This table holds calculated density and maximum zone-centre phonon frequency without LO shift for 13 crystals that contain tin. The calculations used PET-OMAD-S and were run in UPET. The atomic mass column is taken from the formula. It was not calculated.

| crystal | structure | mean atomic mass (u) | density (g/cm³) | max. phonon at Γ, no LO shift (cm⁻¹) |
|---|---|---|---|---|
| Ti2GeSnS6 | P4/mmm | 47.9 | 3.945 | 428.32 |
| Si5Sn3 | Amm2 | 62.1 | 4.144 | 437.77 |
| Si5SnN8 | I-4 | 26.5 | 4.207 | 968.03 |
| Y2Al3SiSn | Cm | 57.9 | 4.692 | 324.66 |
| Ge3Sn | P3m1 | 84.1 | 5.465 | 262.39 |
| Sn2Se3S | Fmm2 | 84.4 | 5.864 | 334.77 |
| Sn4Se3S | P4/mmm | 93.0 | 6.018 | 161.84 |
| Cd4Si2GeSnN8 | P1 | 50.6 | 6.473 | 848.19 |
| Zn6GeSn | Pmm2 | 73.0 | 7.263 | 202.73 |
| In3Cu3Sn2 | P4mm | 96.6 | 8.223 | 131.20 |
| CuAu2Sn3 | Cmc2_1 | 135.6 | 10.669 | 196.39 |
| Zn3Pt3SiSn | Amm2 | 116.0 | 12.658 | 301.61 |
| Pt2SiSn | Pmc2_1 | 134.2 | 12.842 | 400.99 |

Where the mean atomic mass is higher, the maximum zone-centre phonon frequency without LO shift is mostly lower. Pt2SiSn and Zn6GeSn go against this tendency. Pt2SiSn has the higher mean atomic mass of the two (134.2 u against 73.0 u). Yet its maximum zone-centre phonon frequency without LO shift is higher: 400.99 cm⁻¹ against 202.73 cm⁻¹. Si5SnN8 and In3Cu3Sn2 mark the two ends of the maximum zone-centre phonon frequency without LO shift range. The value is 968.03 cm⁻¹ for Si5SnN8 and 131.20 cm⁻¹ for In3Cu3Sn2.